Crystals of space group I4_1/amd and their computed minimum direct gaps

Using VASP with r2SCAN, the minimum direct gaps were calculated for 13 crystals of space group I4_1/amd, and the table below presents them side by side. Before these calculations, the crystal structures had been relaxed with a different method, namely PBE. Unlike the other columns, the mean atomic mass is not computed from the calculations. It is fixed by the formula alone.

\begin{tabular}{lrr}
\hline
crystal & minimum direct gap (eV) & mean atomic mass (u) \\
\hline
NaReS4 & 0.59 & 56.24 \\
ZnCu2O4 & 0.72 & 36.64 \\
CsReS4 & 1.41 & 74.56 \\
CaCu2O2 & 1.83 & 39.83 \\
SnO2 & 2.26 & 50.24 \\
TiO2 & 2.78 & 26.62 \\
TaBiSe4 & 2.84 & 117.64 \\
BiVO4 & 2.94 & 53.99 \\
TaBiO4 & 3.84 & 75.65 \\
YAsO4 & 4.32 & 37.97 \\
ZrO2 & 4.65 & 41.07 \\
HfO2 & 5.25 & 70.16 \\
HfSiO4 & 6.14 & 45.10 \\
\hline
\end{tabular}

The minimum direct gap does not appear to follow the mean atomic mass in any clear way for these crystals. A clear group trend appears in TiO2 2.78 eV, ZrO2 4.65 eV, HfO2 5.25 eV: as one element is exchanged for its heavier neighbour in the same group, the minimum direct gap grows at every step.